**Formation energy, density of states near the Fermi level and Fermi velocity for a set of crystals of space group R-3m**

Below are calculated formation energy, density of states near the Fermi level and Fermi velocity for 9 crystals of space group R-3m. The calculations used LDA and ran in GPAW.

| crystal | formation energy (eV/atom) | DOS within 0.2 eV of the Fermi level (states/eV per atom) | mean Fermi velocity (×10⁵ m/s) |
|---|---|---|---|
| Au2ICl | -0.02 | 0.4 | 4.577 |
| MnW3 | 0.13 | 0.8 | 4.718 |
| Hf2BC | -0.72 | 0.4 | 5.962 |
| TiWC2 | -0.54 | 0.3 | 6.139 |
| ZrWC2 | -0.53 | 0.3 | 6.139 |
| HfWC2 | -0.54 | 0.3 | 6.277 |
| ZnPd | -0.43 | 0.4 | 7.982 |
| Hf2CN | -1.64 | 0.2 | 9.149 |
| ZnAu | -0.15 | 0.3 | 10.777 |

The Fermi velocity ranges from 4.577 ×10⁵ m/s for Au2ICl up to 10.777 ×10⁵ m/s for ZnAu. There is a clear trend. A higher Fermi velocity tends to come with a lower density of states near the Fermi level. A few crystals may break it.

Not every crystal fits. ZnPd has a higher Fermi velocity than TiWC2, 7.982 ×10⁵ m/s against 6.139 ×10⁵ m/s. Yet its density of states near the Fermi level is higher, 0.4 states/eV per atom against 0.3 states/eV per atom. 4 crystals in the table contain tungsten. Their mean Fermi velocity is 5.818 ×10⁵ m/s. For the rest, it is 7.689 ×10⁵ m/s.